Calculated density, maximum atomic spin moment and volume per atom of crystals that contain oxygen

Calculations with LDA in CP2K supply the density, maximum atomic spin moment and volume per atom of 13 crystals that contain oxygen, and these values make up the table below. Unlike the other columns, the mean atomic mass is not calculated but obtained from the formula of each crystal.

```
crystal         structure  mean atomic mass (u)  density (g/cm³)  max. spin moment of an atom (μB)  volume per atom (Å³)
InCuSnO4             Imma                 51.58            6.952                             0.208                12.322
ZnNi2O4            spinel                 35.25            6.244                             0.723                 9.374
Mg2NiO3              Immm                 25.88            4.806                             1.388                 8.944
ZnNi2O4            I4_1/a                 35.25            6.245                             0.723                 9.374
FePbO2             P4/mmm                 73.76            9.364                             3.596                13.079
InFeH2O4             Amm2                 29.58            5.160                             3.916                 9.521
VCdO3                Cmcm                 42.27            4.481                             0.978                15.663
MoSeO4               Cmmm                 39.82            5.853                             0.916                11.298
AlInCu2Sn2O8         C2/m                 45.31            6.511                             0.000                11.555
MnCd2O4            I4/mmm                 49.11            7.429                             2.599                10.976
Mn2As2O7             C2/m                 33.79            4.652                             4.735                12.063
BiFeO3               P4mm                 62.56            8.270                             3.813                12.562
FeO           zinc blende                 35.92            5.299                             3.646                11.257
```

Of the crystals in the table, Mn2As2O7 has the largest maximum atomic spin moment, at 4.735 μB, and AlInCu2Sn2O8 the smallest, at 0.000 μB. No consistent connection between the density and the maximum atomic spin moment can be discerned in these data. If we separate the 4 crystals that contain iron from the rest, we find a mean maximum atomic spin moment of 3.743 μB for them and of 1.363 μB for the others.